**Crystals of space group I4/m, volume per atom, minimum direct gap and density**

The volume per atom, minimum direct gap and density in this table come from PBEsol calculations in VASP and cover 11 crystals of space group I4/m.

```
crystal	volume per atom (Å³)	minimum direct gap (eV)	density (g/cm³)
YAl4N5	9.722	2.562	4.558
Ca2ZnMoO6	11.564	2.173	4.846
Mg2HfSnO6	11.954	2.194	6.137
Ca2ScSbO6	12.273	3.835	4.639
Sr2ZnMoO6	12.309	2.432	5.835
Ca2SnPbO6	13.290	1.246	6.273
Sr2ZrSnO6	13.509	4.090	5.915
HfSnPb2O6	13.544	2.390	9.901
La2ReO5	14.731	1.045	7.665
Sr2LaNbO6	14.931	3.287	5.595
SnPbO3	17.020	1.707	7.296
```

- Of all entries, HfSnPb2O6 has the highest density, at 9.901 g/cm³, and YAl4N5 has the lowest, at 4.558 g/cm³.
- Where the volume per atom is larger, the density is usually higher too.
- One case against the trend: for Sr2LaNbO6 the volume per atom is 14.931 Å³ and the density is 5.595 g/cm³, for Ca2SnPbO6 the volume per atom is 13.290 Å³ and the density is 6.273 g/cm³. The larger volume per atom here comes with the lower density.
- I use the relation density = mean atomic mass / volume per atom throughout. In u and Å³, the result times 1.6605 is the density in g/cm³.
- For the crystals that contain lead, 3 in all, the density averages 7.823 g/cm³. For the remaining ones it averages 5.649 g/cm³.
- For Sr2ZrSnO6 the volume per atom is 13.509 Å³ and for HfSnPb2O6 it is 13.544 Å³, nearly the same, while the density is 5.915 g/cm³ for Sr2ZrSnO6 and 9.901 g/cm³ for HfSnPb2O6.